Here are minimum direct gaps for 6 crystals that contain magnesium. None of these are measured. They were calculated with WC in ABINIT. Before these calculations, the structures had been relaxed with PBEsol. Unlike the other columns, the mean atomic mass is not computed. The formula gives it.

```
crystal          mean atomic mass (u)  minimum direct gap (eV)
MgSiAs2 (I-42d)                  50.6                      1.1
MgZn3O4 (P3m1)                   35.6                      1.1
MgZnO2 (R3m)                     30.4                      1.7
MgSiP2 (I-42d)                   28.6                      1.2
MgO (rock salt)                  20.2                      4.7
MgSiN2 (I-42d)                   20.1                      3.6
```

Sort the crystals by mean atomic mass. The minimum direct gap then mostly falls along the list. So a higher mean atomic mass tends to go with a smaller minimum direct gap. MgZnO2 and MgSiP2 are one exception. The mean atomic mass of MgZnO2 is higher (30.4 u against 28.6 u). But its minimum direct gap is larger (1.7 eV against 1.2 eV). In the series MgSiN2 3.6 eV, MgSiP2 1.2 eV, MgSiAs2 1.1 eV, one element moves down its group. The minimum direct gap falls steadily.